### Table of band gap and mean nearest-neighbour distance for crystals of space group P2

This table holds calculated band gap and mean nearest-neighbour distance for 9 crystals of space group P2. The method is LDA, and the program is VASP 6.6.1. Mean atomic mass comes straight from the formula, not from the calculations.

| crystal | mean atomic mass (u) | band gap (eV) | mean nearest-neighbour distance (Å) |
|---|---|---|---|
| GaSiGe2 | 60.8 | 0.000 | 2.5547 |
| WSiGeO6 | 42.3 | 0.431 | 1.6854 |
| SiSnCO6 | 28.3 | 2.532 | 1.5130 |
| ZrSiGeO6 | 32.0 | 4.471 | 1.6885 |
| ZrHfSiO6 | 43.8 | 4.511 | 1.7569 |
| CdCuW2O8 | 56.0 | 0.000 | 1.8859 |
| MgCdW2O8 | 52.7 | 3.087 | 1.8884 |
| Hf2TiSnO8 | 54.3 | 3.104 | 1.9858 |
| SiGeSnO6 | 35.0 | 2.946 | 1.6819 |

The mean nearest-neighbour distance ranges from 1.5130 Å for SiSnCO6 up to 2.5547 Å for GaSiGe2. Crystals with a larger mean nearest-neighbour distance mostly have a higher mean atomic mass too. ZrSiGeO6 and WSiGeO6 go against this. ZrSiGeO6 has the larger mean nearest-neighbour distance, 1.6885 Å to 1.6854 Å, while its mean atomic mass of 32.0 u is lower than the 42.3 u of WSiGeO6. Measured band gaps are usually larger than those calculated with LDA.